**Crystals of space group Pm-3m that contain carbon and their calculated elastic constant C44, shear modulus, transverse speed of sound and lattice parameter a**

Below, elastic constant C44, shear modulus, transverse speed of sound and lattice parameter a for 15 crystals of space group Pm-3m that contain carbon. All of it was calculated in VASP at the PBE level.

```
crystal  C44 (GPa)  shear modulus (GPa)  transverse speed of sound (km/s)  a (Å)
HfTa3C4        187                222.5                             4.003   4.51
Co3PbC          67                 75.2                             2.605   3.90
Ru3GaC          96                124.1                             3.552   4.02
Sc3CdC          65                 47.9                             3.256   4.57
ZnCo3C          91                113.7                             3.743   3.73
MgNi3C          38                 58.0                             3.034   3.82
Ti4CN3         183                204.2                             6.241   4.27
La3PbC          35                 40.1                             2.340   5.24
ScRu3C         122                141.1                             3.996   4.08
Ni3PbC          28                 39.4                             1.926   3.96
Nb4C3N         157                196.1                             4.997   4.47
LiCo3C          64                 92.4                             3.828   3.72
Y3PbC           54                 59.3                             2.955   4.92
Ta3MoC4        172                214.7                             4.077   4.45
Hf4C3N         182                193.9                             3.882   4.62
```

The lattice parameter a spans from LiCo3C, at 3.72 Å, to La3PbC, at 5.24 Å. Sorting by lattice parameter a does not put the elastic constant C44 in any recognisable order. HfTa3C4 and Sc3CdC match in lattice parameter a, 4.51 Å to 4.57 Å, yet differ clearly in elastic constant C44, 187 GPa to 65 GPa.